# Calculated volume per atom, formation energy and density of crystals that contain vanadium

Below are 9 crystals that contain vanadium with their volume per atom, formation energy and density. We computed them with PBEsol, using VASP 6.6.1. Mean atomic masses come from the formulas, not from the calculations.

| crystal | volume per atom (Å³) | formation energy (eV/atom) | mean atomic mass (u) | density (g/cm³) |
|---|---|---|---|---|
| Ba2LaVO6 (C2/m) | 14.9 | -2.93 | 56 | 6.226 |
| VWO5 (I4mm) | 16.5 | -2.15 | 45 | 4.526 |
| V2Pb3O8 (C2) | 14.9 | -1.96 | 65 | 7.314 |
| HfNb2V2N5 (R3m) | 9.9 | -1.32 | 54 | 9.027 |
| V2WN3 (P-62c) | 9.0 | -1.13 | 55 | 10.126 |
| Hf4Ta5VSi6 (P3) | 16.3 | -0.66 | 115 | 11.735 |
| VCrSi2 (P2_1) | 12.3 | -0.45 | 40 | 5.356 |
| VWGe4 (P4/mmm) | 14.6 | -0.14 | 88 | 9.962 |
| VInC2 (P6_3mc) | 13.6 | 0.68 | 47 | 5.776 |

The highest density is found for Hf4Ta5VSi6 (11.735 g/cm³), the lowest density for VWO5 (4.526 g/cm³). Crystals with a higher density mostly have a higher mean atomic mass as well. HfNb2V2N5 and Ba2LaVO6 break the trend. With 9.027 g/cm³, the density of HfNb2V2N5 is higher than the 6.226 g/cm³ of Ba2LaVO6. The mean atomic mass of HfNb2V2N5 is lower, though: 54 u against 56 u. Why is Ba2LaVO6 less dense than HfNb2V2N5 when its atoms are heavier? Its atoms take up more room: 14.9 Å³ per atom against 9.9 Å³. Density is mean atomic mass over volume per atom. V2WN3 and V2Pb3O8 break the trend too. The density is 10.126 g/cm³ for V2WN3 and 7.314 g/cm³ for V2Pb3O8, so it is higher for V2WN3. The mean atomic mass is 55 u for V2WN3 and 65 u for V2Pb3O8, so V2WN3's mean atomic mass is lower. The volume per atom of V2Pb3O8 is 14.9 Å³, and that of V2WN3 is 9.0 Å³. This is why V2Pb3O8 is less dense despite its heavier atoms. Density is mean atomic mass divided by volume per atom. V2WN3 and VWGe4 match closely in density, at 10.126 g/cm³ and 9.962 g/cm³. In mean atomic mass they differ clearly, at 55 u and 88 u.

Whether every crystal here can be made is not clear from these calculations. Some are hypothetical.